This table contains 8 crystals that contain germanium together with their density of states near the Fermi level and degree of spin polarisation near the Fermi level, each calculated with PBEsol as implemented in GPAW. Prior to these calculations, the crystal structures were relaxed with PBE.

| crystal | structure | DOS within 0.2 eV of the Fermi level (states/eV per atom) | degree of spin polarisation (%) |
|---|---|---|---|
| Co7SiGe | P3m1 | 1.2 | 61.5 |
| Mn3Co3Ge2 | Amm2 | 1.1 | 11.5 |
| Mn2Al2GaGe | P4mm | 0.3 | 3.4 |
| MnGeN2 | P3m1 | 0.5 | 43.5 |
| Co2PdPtGe2 | P-6m2 | 0.9 | 47.5 |
| LaCrGe3 | P6_3/mmc | 0.4 | 43.3 |
| CeCuAgGe2 | I-4m2 | 1.5 | 77.9 |
| CoRuSiGe | P4mm | 0.5 | 19.2 |

The degree of spin polarisation near the Fermi level tends to increase with the density of states near the Fermi level: crystals whose density of states near the Fermi level is higher mostly have a higher degree of spin polarisation near the Fermi level. Although the density of states near the Fermi level of Mn3Co3Ge2 (1.1 states/eV per atom) is higher than that of MnGeN2 (0.5 states/eV per atom), the degree of spin polarisation near the Fermi level of Mn3Co3Ge2 (11.5 %) is lower than that of MnGeN2 (43.5 %). Calculations of this kind do not establish whether all of these crystals can be synthesized. Some of them exist only as computed structures.